## Density of states near the Fermi level and work function for films that contain tungsten

Calculated values (SCAN, GPAW 26.7.0) of the density of states near the Fermi level and work function are tabulated for 8 films that contain tungsten. The crystal structures had been relaxed beforehand with PBEsol.

```
crystal             crystal structure                     film  DOS within 0.2 eV of the Fermi level (states/eV per atom)  work function (eV)
Ta2W3Si10(110)                      –  11 Å, Ta at the surface                                                       0.46                 3.8
Hf2Ti3W5C10(11-20)                  –   8 Å, Hf at the surface                                                       0.43                 4.1
V3WC2(10-10)                        –   10 Å, W at the surface                                                       0.53                 4.1
Cu5W(10-10)                    P6_322                   11.6 Å                                                       0.69                 4.2
NbWSi4(001)                         –  12 Å, Si at the surface                                                       0.34                 4.3
WMoSi4(010)                      Cmmm                   11.7 Å                                                       0.27                 4.6
Nb3W3Si8As4(001)                    –  12 Å, As at the surface                                                       0.42                 4.8
Al3W2B10(11-20)                     –    8 Å, W at the surface                                                       0.23                 5.2
```

The density of states near the Fermi level of Cu5W(10-10), 0.69 states/eV per atom, is the highest density of states near the Fermi level in the table. At the other end stands Al3W2B10(11-20) with 0.23 states/eV per atom. As a rule, the work function falls as the density of states near the Fermi level rises in this table. Cu5W(10-10) and Ta2W3Si10(110) run against this. Cu5W(10-10) has the higher density of states near the Fermi level (0.69 states/eV per atom against 0.46 states/eV per atom), but its work function, 4.2 eV, is larger than the 3.8 eV of Ta2W3Si10(110).